Here are 13 crystals that contain gallium with their band gap, density and volume per atom. The values were calculated with r2SCAN, using VASP. The mean atomic mass is fixed by the formula, so it is not something the calculations produced.

\begin{tabular}{lrrrr}
\hline
crystal & band gap (eV) & density (g/cm³) & mean atomic mass (u) & volume per atom (Å³) \\
\hline
GaAs (NiAs type) & 0.0 & 6.29 & 72.3 & 19.1 \\
Ga3AlN4 (Cmm2) & 2.7 & 5.43 & 36.5 & 11.2 \\
GaGe2 (P6/mmm) & 0.0 & 5.50 & 71.7 & 21.6 \\
GaAs (P4/mmm) & 0.0 & 6.36 & 72.3 & 18.9 \\
Ga3InP4 (Amm2) & 1.5 & 4.30 & 56.0 & 21.6 \\
Ga4AsP3 (P-43m) & 1.6 & 4.45 & 55.8 & 20.8 \\
GaIn3P4 (P-43m) & 1.2 & 4.60 & 67.3 & 24.3 \\
Ga3BAs4 (Cm) & 0.7 & 5.32 & 65.0 & 20.3 \\
Ga3Sb (I4/mmm) & 0.0 & 6.40 & 82.7 & 21.5 \\
Ga4As3P (Pm) & 1.1 & 5.02 & 66.8 & 22.1 \\
Ga3Se (I4/mmm) & 0.0 & 5.89 & 72.0 & 20.3 \\
Ga2SbAs (I-42d) & 0.6 & 5.44 & 84.0 & 25.6 \\
GaSb (rock salt) & 0.0 & 6.71 & 95.7 & 23.7 \\
\hline
\end{tabular}

Among the 4 crystals that contain phosphorus, the band gap averages 1.4 eV, while the other crystals average 0.4 eV. On the whole, the density goes down as the band gap goes up: where the band gap is larger, the density is mostly lower. Compare Ga3AlN4 with GaIn3P4: the band gap is 2.7 eV for Ga3AlN4 and 1.2 eV for GaIn3P4, so Ga3AlN4 has the larger band gap. Even so, its density of 5.43 g/cm³ is higher than the 4.60 g/cm³ of GaIn3P4.